**Table of density of states near the Fermi level and Fermi velocity for crystals that contain zirconium**

The table lists 11 crystals that contain zirconium together with their density of states near the Fermi level and Fermi velocity, calculated with PBEsol in CP2K. The geometries on which these values rest were obtained by relaxation with PBE. The mean atomic mass given in the table is not a result of the calculations but follows directly from the chemical formula.

```
crystal   structure  mean atomic mass (u)  DOS within 0.2 eV of the Fermi level (states/eV per atom)  mean Fermi velocity (×10⁵ m/s)
CaZrPN          R3m                  44.1                                                      0.164                            5.52
ZrNbCN          R3m                  52.5                                                      0.334                            6.68
ZrNbSiB         R3m                  55.8                                                      0.371                            3.91
ZrTaN2        P-6m2                  75.0                                                      0.472                            3.46
ZrWN2        P4/mmm                  75.8                                                      0.545                            6.28
ZrMoN2         R-3m                  53.8                                                      0.548                            4.82
ZrNbSiGe        R3m                  71.2                                                      0.585                            3.63
ZrNbSiC         R3m                  56.1                                                      0.679                            3.49
ZrNbRu2      P4/mmm                  96.6                                                      0.901                            3.25
ZrRu2W       P4/mmm                 119.3                                                      0.980                            3.44
ZrRu2Mo      P4/mmm                  97.3                                                      1.226                            3.11
```

A higher density of states near the Fermi level goes, as a rule, with a higher mean atomic mass. An exception is ZrNbSiC compared with ZrWN2. Although ZrNbSiC has the higher density of states near the Fermi level, 0.679 states/eV per atom against 0.545 states/eV per atom, its mean atomic mass of 56.1 u is lower than the 75.8 u of ZrWN2. Another case of this kind concerns ZrMoN2 and ZrTaN2. Although the density of states near the Fermi level of ZrMoN2 (0.548 states/eV per atom) is higher than that of ZrTaN2 (0.472 states/eV per atom), the mean atomic mass of ZrMoN2, 53.8 u, is lower than the 75.0 u found for ZrTaN2. The mean density of states near the Fermi level is 1.036 states/eV per atom over the 3 crystals that contain ruthenium and 0.462 states/eV per atom over the remaining ones.